# Results for films with (010) faces: mean nearest-neighbour distance and density of states near the Fermi level

The table below lists the mean nearest-neighbour distance and density of states near the Fermi level of 19 films with (010) faces. I calculated all values with PBEsol in Quantum ESPRESSO.

```
crystal         crystal structure                     film  mean nearest-neighbour distance (Å)  DOS within 0.2 eV of the Fermi level (states/eV per atom)
Pd3P(010)                    Pnma                    7.4 Å                               2.2815                                                       0.39
Ni2SiGe(010)               Pmc2_1                   17.0 Å                               2.2832                                                       0.43
PdPtGe2(010)               Pmc2_1                   18.4 Å                               2.4695                                                       0.44
ZrTi2N3(010)                 Immm                    8.7 Å                               2.0802                                                       0.48
Pt2Ge3Pb(010)                   –  12 Å, Pb at the surface                               2.5248                                                       0.50
HfVO4(010)                      –   13 Å, O at the surface                               1.9220                                                       0.51
HfTiN2(010)                  C2/m                    4.6 Å                               2.1062                                                       0.62
TiSi(010)                    Cmmm                   16.4 Å                               2.6234                                                       0.65
YAl3Ni(010)                  Pnma                    6.0 Å                               2.4967                                                       0.69
TiPt2Ge3(010)                   –  12 Å, Ti at the surface                               2.4703                                                       0.70
Ti5Al2Ge8(010)                  –  11 Å, Al at the surface                               2.5875                                                       0.71
WMo(010)                     Cmme                    6.7 Å                               2.6565                                                       0.83
FeCo(010)                    Cmmm                    6.0 Å                               2.3825                                                       0.86
HfTiC(010)                   Cmmm                    7.6 Å                               2.1525                                                       0.90
Ta2AsP(010)                  Imm2                    5.1 Å                               2.5063                                                       0.94
Ta2W(010)                    Fmmm                    9.2 Å                               2.7302                                                       0.98
TiW4(010)                    Fmmm                    6.7 Å                               2.6812                                                       1.08
AgPt2Ir(010)                    –   8 Å, Ag at the surface                               2.6742                                                       1.10
Ta4V(010)                    Fmmm                    9.2 Å                               2.6882                                                       1.33
```

The mean nearest-neighbour distance ranges from 1.9220 Å for HfVO4(010) up to 2.7302 Å for Ta2W(010). In most cases, the crystal with the higher density of states near the Fermi level also has the larger mean nearest-neighbour distance.

One counterexample is HfTiC(010) compared with Pt2Ge3Pb(010). Its density of states near the Fermi level is higher (0.90 states/eV per atom versus 0.50 states/eV per atom), while its mean nearest-neighbour distance is smaller (2.1525 Å versus 2.5248 Å). A further exception is FeCo(010) against TiSi(010): FeCo(010) has the higher density of states near the Fermi level (0.86 states/eV per atom versus 0.65 states/eV per atom), but its mean nearest-neighbour distance is smaller, at 2.3825 Å compared with 2.6234 Å.